**Table of volume per atom and formation energy for crystals of space group I4/mmm**

The table below lists the volume per atom and formation energy of 11 crystals of space group I4/mmm, calculated with PET-OMat-S in UPET. Keep in mind that the mean atomic mass is given by the formula. It is not an output of the calculations.

\begin{tabular}{lrrr}
\hline
crystal & volume per atom (Å³) & mean atomic mass (u) & formation energy (eV/atom) \\
\hline
Pt2Si & 15.742 & 139 & -0.7152 \\
NdNi2Ge2 & 16.929 & 81 & -0.6891 \\
TmFe2Si2 & 14.598 & 67 & -0.6859 \\
EuCo2Si2 & 15.508 & 65 & -0.6616 \\
Zr2W3N5 & 11.066 & 80 & -0.6075 \\
MnGaNi2 & 12.068 & 61 & -0.3115 \\
Hf2Zn & 19.744 & 141 & -0.1849 \\
VBe12 & 8.322 & 12 & -0.1282 \\
Ta3W2 & 17.308 & 182 & -0.0801 \\
ZrV2 & 16.657 & 64 & 0.0853 \\
Co3Cu & 11.098 & 60 & 0.1144 \\
\hline
\end{tabular}

As a tendency, a crystal with a higher mean atomic mass also has a larger volume per atom. One exception is Zr2W3N5, whose mean atomic mass of 80 u is higher than the 64 u of ZrV2, whilst its volume per atom, 11.066 Å³, is smaller than 16.657 Å³. A close mean atomic mass does not mean a close volume per atom. For NdNi2Ge2, the mean atomic mass is 81 u and the volume per atom 16.929 Å³, for Zr2W3N5 the mean atomic mass is 80 u and the volume per atom 11.066 Å³. The largest volume per atom in the table belongs to Hf2Zn and the smallest volume per atom to VBe12.